### Point defects in crystals that contain lanthanum: gap between filled and empty levels and defect formation energy

Below are 8 point defects in crystals that contain lanthanum. Their gap between filled and empty levels and defect formation energy were calculated with PBE. The program was VASP.

```
crystal	crystal structure	defect	gap between filled and empty levels (eV)	defect formation energy (eV)
LaSc2GaO6	R3	O interstitial, cell of 41 atoms	4.0	1.14
LaYAl2O6	R32	O vacancy (6-fold site), cell of 39 atoms	1.7	6.13
La2TiZnO6	R-3	O vacancy, cell of 29 atoms	1.3	4.85
La2Ti2O7	Cmc2_1	F interstitial, cell of 45 atoms	0.8	-0.68
LaCl3	P6_3/m	Cl vacancy, cell of 23 atoms	0.2	0.43
LaBeSbO	P4/nmm	Be-on-Sb antisite, cell of 32 atoms	0.0	2.61
LaAlSi	I4_1md	Al vacancy, cell of 29 atoms	0.0	1.20
LaTaO4	P2_1/c	Cu interstitial, cell of 25 atoms	0.0	3.50
```

Compare the gap between filled and empty levels with the defect formation energy. No clear pattern appears. Defects are treated as neutral. The reference for exchanged atoms is the pure elements.